This table covers 12 crystals that contain rubidium. For each of them it gives the elastic constant C33, basal-plane thermal expansion coefficient at 300 K, elastic constant C44 and elastic constant C13. The values come from PBEsol calculations run in VASP.

\begin{tabular}{lrrrrr}
\hline
crystal & structure & C33 (GPa) & basal-plane thermal expansion coefficient at 300 K (×10⁻⁶/K) & C44 (GPa) & C13 (GPa) \\
\hline
RbLiSe & P4/nmm & 35.5 & 29.8 & 11.4 & 15.8 \\
RbLiS & P4/nmm & 39.1 & 28.7 & 13.7 & 17.9 \\
RbYTe2 & R-3m & 51.0 & 14.3 & 20.3 & 19.2 \\
RbLaS2 & R-3m & 61.3 & 10.6 & 22.1 & 24.3 \\
RbBiS2 & R-3m & 69.3 & 18.7 & 26.8 & 27.7 \\
Rb2HgO2 & I4/mmm & 79.9 & 39.5 & 8.8 & 21.0 \\
RbScSe2 & R-3m & 83.3 & 14.8 & 28.1 & 25.4 \\
RbYS2 & R-3m & 83.5 & 11.9 & 28.2 & 26.4 \\
RbLuS2 & R-3m & 91.5 & 12.1 & 30.4 & 27.2 \\
RbScS2 & R-3m & 103.3 & 13.5 & 32.8 & 29.4 \\
RbTlO2 & R-3m & 133.2 & 13.5 & 29.7 & 46.5 \\
Rb2PtC2 & P-3m1 & 326.8 & 34.5 & 5.3 & 9.9 \\
\hline
\end{tabular}

Where the basal-plane thermal expansion coefficient at 300 K is larger, the elastic constant C44 is mostly lower. RbScS2 and RbLaS2 go against this tendency. RbScS2 has the larger basal-plane thermal expansion coefficient at 300 K, 13.5 ×10⁻⁶/K against 10.6 ×10⁻⁶/K. Yet its elastic constant C44 is higher, 32.8 GPa against 22.1 GPa. The basal-plane thermal expansion coefficient at 300 K ranges from 10.6 ×10⁻⁶/K for RbLaS2 to 39.5 ×10⁻⁶/K for Rb2HgO2. Down the group, the basal-plane thermal expansion coefficient at 300 K falls steadily: RbScS2 13.5 ×10⁻⁶/K, RbYS2 11.9 ×10⁻⁶/K, RbLaS2 10.6 ×10⁻⁶/K.